## Maximum atomic spin moment and gap between filled and empty levels of point defects in crystals that contain aluminium

Below, maximum atomic spin moment and gap between filled and empty levels for 8 point defects in crystals that contain aluminium. All of it was calculated in GPAW 26.7.0 at the MS2 level. The crystal structures were relaxed beforehand with PBEsol, a different method from the one used here.

| crystal | crystal structure | defect | max. spin moment of an atom (μB) | gap between filled and empty levels (eV) |
|---|---|---|---|---|
| Al2GaInN4 | Pm | N vacancy (site 3 of 4), cell of 31 atoms | 0.141 | 0.000 |
| GaAlN2 | C222 | N interstitial, −1.5% biaxial strain in the (110) plane, cell of 33 atoms | 0.166 | 0.869 |
| KAlGeO4 | P31c | 25% Si | 0.180 | 0.306 |
| AlGa2P3 | P3m1 | Ga vacancy (site 3 of 4), cell of 47 atoms | 0.203 | 0.000 |
| YAlN2 | P3m1 | 16.7% C | 0.205 | 0.000 |
| GaAlP2 | P-4m2 | Ga vacancy, cell of 31 atoms | 0.227 | 0.187 |
| YAl2GaN4 | P-42m | Y vacancy, cell of 31 atoms | 0.246 | 0.902 |
| AlGa2N3 | Cm | Ga vacancy (site 4 of 4), cell of 23 atoms | 0.258 | 0.105 |

There is no clear pattern between maximum atomic spin moment and gap between filled and empty levels across these crystals.